### A table of density, mean nearest-neighbour distance and formation energy for crystals that contain tantalum

The table lists density, mean nearest-neighbour distance and formation energy for 11 crystals that contain tantalum. All values were obtained from PBE calculations in GPAW.

```
crystal            density (g/cm³)  mean nearest-neighbour distance (Å)  formation energy (eV/atom)
TaGaC2 (R3m)                 8.220                                 2.03                        0.27
TaCu (P4/nmm)               13.146                                 2.67                        0.14
Li2ScTaCo4 (R-3m)            7.675                                 2.51                        0.01
TaGa (P4/mmm)               12.414                                 2.85                       -0.10
ZrTa3Si4 (Pmm2)              9.315                                 2.66                       -0.31
HfTa4WC6 (P3m1)             14.183                                 2.23                       -0.58
TiTa4WC6 (C2/m)             13.009                                 2.21                       -0.60
HfTa2SiC2 (P3m1)            11.972                                 2.30                       -0.60
LaCeTa2Se2 (P4mm)            8.479                                 2.88                       -0.60
LaCeTa2S2 (P4mm)             8.092                                 2.76                       -0.75
TiTa2C3 (Immm)              11.310                                 2.20                       -0.79
```

We see no systematic dependence of formation energy on mean nearest-neighbour distance here. For TaCu and ZrTa3Si4, the mean nearest-neighbour distances almost coincide at 2.67 Å and 2.66 Å, while the formation energies are 0.14 eV/atom and -0.31 eV/atom. Formation energies range from -0.79 eV/atom for TiTa2C3 to 0.27 eV/atom for TaGaC2.